# Surface energy and minimum direct gap in a set of films that contain arsenic

This entry holds the surface energy and minimum direct gap of 11 films that contain arsenic, as calculated with PBEsol in Quantum ESPRESSO 7.5.

| crystal | crystal structure | film | surface energy (J/m²) | minimum direct gap (eV) |
|---|---|---|---|---|
| Al3AsP2(010) | Imm2 | 17.6 Å | 1.0 | 1.466 |
| Al3In2SbAs4(11-20) | R3m | 6.3 Å | 0.7 | 0.353 |
| InAs(10-10) | wurtzite | 14.9 Å | 0.5 | 0.394 |
| Ga3AsN2(100) | Imm2 | 5.1 Å | 1.0 | 1.347 |
| In5As2P3(100) | I-4m2 | 6.3 Å | 0.7 | 0.957 |
| AlTlAsP(11-20) | P3m1 | 4.1 Å | 0.5 | 1.860 |
| AgAsO2(001) | C2 | 12.6 Å | 0.3 | 2.332 |
| BaCdAsF(100) | P4/nmm | 10.9 Å | 0.7 | 0.922 |
| Al2Ga2SbAs3(11-20) | R3m | 10.2 Å | 0.7 | 0.935 |
| BaSrZnAs2(11-20) | P3m1 | 8.7 Å | 0.4 | 0.899 |
| Al4GaSb2As3(11-20) | R3m | 8.3 Å | 0.6 | 1.171 |

Knowing the surface energy of a crystal here says little about its minimum direct gap. The minimum direct gap is largest for AgAsO2(001), with 2.332 eV, and smallest for Al3In2SbAs4(11-20), with 0.353 eV.